# Calculated density of states near the Fermi level and maximum atomic spin moment of point defects in crystals that contain nickel

For 9 point defects in crystals that contain nickel, the density of states near the Fermi level and maximum atomic spin moment were calculated with PBEsol using SIESTA and are given below. These calculations start from structures relaxed with PBE.

```json
[
  {"crystal": "TaFeNiPt", "crystal structure": "P4mm", "defect": "25% Pd", "DOS within 0.4 eV of the Fermi level (states/eV per atom)": 0.96, "max. spin moment of an atom (μB)": 2.915},
  {"crystal": "NiPd", "crystal structure": "R-3m", "defect": "25% Cd", "DOS within 0.4 eV of the Fermi level (states/eV per atom)": 1.37, "max. spin moment of an atom (μB)": 0.802},
  {"crystal": "MnNi6Se8", "crystal structure": "Fm-3m", "defect": "Se vacancy (6-fold site), cell of 29 atoms", "DOS within 0.4 eV of the Fermi level (states/eV per atom)": 0.86, "max. spin moment of an atom (μB)": 3.098},
  {"crystal": "TiNiSi2", "crystal structure": "P4/mmm", "defect": "Fe-doped, cell of 32 atoms", "DOS within 0.4 eV of the Fermi level (states/eV per atom)": 0.55, "max. spin moment of an atom (μB)": 1.004},
  {"crystal": "Li2MnNiO4", "crystal structure": "I-4m2", "defect": "Ni-on-Mn antisite, cell of 32 atoms", "DOS within 0.4 eV of the Fermi level (states/eV per atom)": 0.29, "max. spin moment of an atom (μB)": 3.247},
  {"crystal": "MnCo4Ni3", "crystal structure": "P-4m2", "defect": "16.7% Cu", "DOS within 0.4 eV of the Fermi level (states/eV per atom)": 1.19, "max. spin moment of an atom (μB)": 2.905},
  {"crystal": "CoNiRu", "crystal structure": "P3m1", "defect": "25% Au", "DOS within 0.4 eV of the Fermi level (states/eV per atom)": 1.40, "max. spin moment of an atom (μB)": 1.733},
  {"crystal": "AlNiAg", "crystal structure": "I4mm", "defect": "Co-doped, cell of 27 atoms", "DOS within 0.4 eV of the Fermi level (states/eV per atom)": 0.44, "max. spin moment of an atom (μB)": 0.499},
  {"crystal": "Ti4Al11Ni", "crystal structure": "P4mm", "defect": "9.09% Si", "DOS within 0.4 eV of the Fermi level (states/eV per atom)": 0.49, "max. spin moment of an atom (μB)": 0.001}
]
```

The density of states near the Fermi level varies without a discernible dependence on the maximum atomic spin moment. The density of states near the Fermi level spans from 0.29 states/eV per atom for the Ni-on-Mn antisite in Li2MnNiO4 to 1.40 states/eV per atom for CoNiRu with 25% Au.